Values of maximum zone-centre phonon frequency without LO shift, transverse speed of sound, lattice parameter a and shear modulus for crystals with the half-Heusler structure that contain silicon

Each row holds one of 8 crystals with the half-Heusler structure that contain silicon. The columns give maximum zone-centre phonon frequency without LO shift, transverse speed of sound, lattice parameter a and shear modulus. The values come from calculations with SevenNet-l3i5 in SevenNet.

```
crystal	max. phonon at Γ, no LO shift (cm⁻¹)	transverse speed of sound (km/s)	a (Å)	shear modulus (GPa)
VNiSi	401.37	3.01	5.474	50.5
TiCoSi	315.48	2.90	5.544	44.3
TaCoSi	311.59	1.81	5.659	32.0
VRuSi	375.63	2.65	5.687	45.7
PtIrSi	303.42	1.77	5.700	46.7
PdPtSi	277.19	1.77	5.731	36.6
HfRuSi	253.27	1.48	6.026	20.4
HfPtSi	231.53	1.71	6.099	34.4
```

The table shows a tendency. As the maximum zone-centre phonon frequency without LO shift grows, the transverse speed of sound mostly grows as well. One exception is VRuSi. Its maximum zone-centre phonon frequency without LO shift of 375.63 cm⁻¹ exceeds the 315.48 cm⁻¹ of TiCoSi. Its transverse speed of sound, 2.65 km/s, is nevertheless lower than the 2.90 km/s of TiCoSi. Compare TiCoSi and TaCoSi. Their maximum zone-centre phonon frequency without LO shift is almost equal: 315.48 cm⁻¹ and 311.59 cm⁻¹. Their transverse speed of sound is not: 2.90 km/s and 1.81 km/s. At 401.37 cm⁻¹, VNiSi has the highest maximum zone-centre phonon frequency without LO shift in the table. At the other end stands HfPtSi, with 231.53 cm⁻¹.